# Calculated volume per atom, effective electron mass and formation energy for crystals of space group C2/m that contain selenium

I calculated the volume per atom, effective electron mass and formation energy of 9 crystals of space group C2/m that contain selenium with rev-vdW-DF2, using VASP, and the table lists the results. Unlike the other columns, the mean atomic mass comes from the formula and not from any calculation.

| crystal | volume per atom (Å³) | mean atomic mass (u) | electron mass (mₑ) | formation energy (eV/atom) |
|---|---|---|---|---|
| Ga2Se5 | 24.89 | 76.3 | 0.18 | -0.385 |
| In2TeSe | 29.43 | 109.1 | 0.13 | -0.367 |
| Bi6Te7Se2 | 33.66 | 153.7 | 0.10 | -0.249 |
| WMoTeSe3 | 21.79 | 107.4 | 0.54 | -0.493 |
| Sn2H2Se | 20.68 | 63.7 | 0.29 | 0.013 |
| AlSe | 25.74 | 53.0 | 0.42 | -0.684 |
| PtSnSe3S | 22.80 | 97.1 | 0.63 | -0.395 |
| MoTeSe | 23.04 | 100.8 | 0.56 | -0.458 |
| W2Te3Se | 24.36 | 138.2 | 0.47 | -0.162 |

I see a general tendency for the effective electron mass to be smaller in crystals whose volume per atom is larger. The effective electron mass of MoTeSe is larger than that of Sn2H2Se (0.56 mₑ against 0.29 mₑ), even though MoTeSe has the larger volume per atom (23.04 Å³ against 20.68 Å³). No crystal here exceeds the volume per atom of Bi6Te7Se2, which is 33.66 Å³, and none falls below that of Sn2H2Se, which is 20.68 Å³.